# A table of electronic permittivity, effective electron mass and lattice parameter a for crystals of space group P3m1 that contain oxygen

The table below lists the electronic permittivity, effective electron mass and lattice parameter a of 7 crystals of space group P3m1 that contain oxygen, all calculated with LDA in VASP.

```
crystal  electronic relative permittivity  electron mass (mₑ)  a (Å)
Mg3ZnO4                             3.332               0.310  3.213
MgZnO2                              3.711               0.283  3.227
YAlO3                               4.112               0.390  3.301
LuYO3                               4.455               0.798  3.558
LaLuO3                              4.634               1.143  3.705
LaYO3                               4.730               0.964  3.757
LaScO3                              5.125               1.008  3.656
```

The table spans electronic permittivity values from 3.332 for Mg3ZnO4 up to 5.125 for LaScO3. Crystals with a larger lattice parameter a tend to have a higher electronic permittivity as well, though there are exceptions. Counterexample: LaLuO3, lattice parameter a 3.705 Å, electronic permittivity 4.634, against LaScO3, lattice parameter a 3.656 Å, electronic permittivity 5.125. The lattice parameter a is larger for LaLuO3, the electronic permittivity lower. The 3 crystals that contain lanthanum have a mean electronic permittivity of 4.830. The rest average 3.902.